Reading a table of crystals that contain selenium: effective hole mass and effective electron mass

The effective hole mass and effective electron mass of 16 crystals that contain selenium appear in the table that follows. They come from calculations with LDA (VWN), carried out in FLEUR MaX-R8.1. It should be borne in mind that the atomic positions and cell shapes come from a prior relaxation with PBE+D3(BJ). The mean atomic mass column is obtained from the formula alone, not from the computed results.

```
crystal    structure  hole mass (mₑ)  electron mass (mₑ)  mean atomic mass (u)
In2SeS         P-3m1             0.1                 0.1                 85.17
Bi2TeSe2        R-3m             0.1                 0.1                140.70
GaSe        P6_3/mmc             0.2                 0.1                 74.35
Ga2SeS           R3m             0.3                 0.1                 62.62
Al2TeSe          R3m             0.3                 0.3                 65.13
InSbSe3          R3m             0.3                 0.2                 94.70
SiSeS           P3m1             0.5                 0.3                 46.37
WMoTe2Se2      P-6m2             0.6                 0.7                115.49
Sn3Se4S2          R3             0.6                 0.3                 81.79
WSeS          P6_3mc             0.7                 0.5                 98.29
WSeS           P-3m1             0.8                 0.5                 98.29
MoSeS         P6_3mc             0.8                 0.5                 68.99
W2Se3S          P3m1             0.8                 0.5                106.11
MoSe2       P6_3/mmc             0.9                 0.5                 84.63
MoTeSe        P6_3mc             1.1                 0.5                100.84
Mo2TeSe3        P3m1             1.2                 0.5                 92.74
```

As a general tendency, where the effective hole mass is larger, the effective electron mass is larger too. This does not hold for every pair. Although the effective hole mass of MoSe2 (0.9 mₑ) is larger than that of WMoTe2Se2 (0.6 mₑ), the effective electron mass of MoSe2 is smaller: 0.5 mₑ against 0.7 mₑ. Averaged over the 5 crystals that contain molybdenum, the effective hole mass comes to 0.9 mₑ, compared with 0.4 mₑ for the rest.